### Single layers and their calculated ionisation energy, minimum direct gap and electron affinity

Listed here are 8 single layers together with their ionisation energy, minimum direct gap and electron affinity, which were computed with HSEsol using VASP. Before these calculations, all structures were relaxed with PBE+D3(BJ).

```
crystal,ionisation energy (eV),minimum direct gap (eV),electron affinity (eV)
NiO2,9.8,3.1,6.95
TiCdCl6,8.8,3.4,5.44
CdHgCl4,8.6,4.0,4.67
CaCdBr4,8.3,4.6,3.72
Sb2S3,6.2,1.3,5.04
Sb2Se3,5.6,1.3,4.30
Sb2Te3,5.2,1.2,3.98
Zn2AsBr,4.7,0.9,3.83
```

At one end of the range stands NiO2, whose electron affinity of 6.95 eV is the largest in the table, and at the other end CaCdBr4, with 3.72 eV. The ionisation energy and the electron affinity tend to rise together: where the ionisation energy is higher, the electron affinity is mostly larger too. CaCdBr4 and Sb2Se3 go against this: CaCdBr4 has the higher ionisation energy of the two (8.3 eV against 5.6 eV), yet its electron affinity is smaller (3.72 eV against 4.30 eV).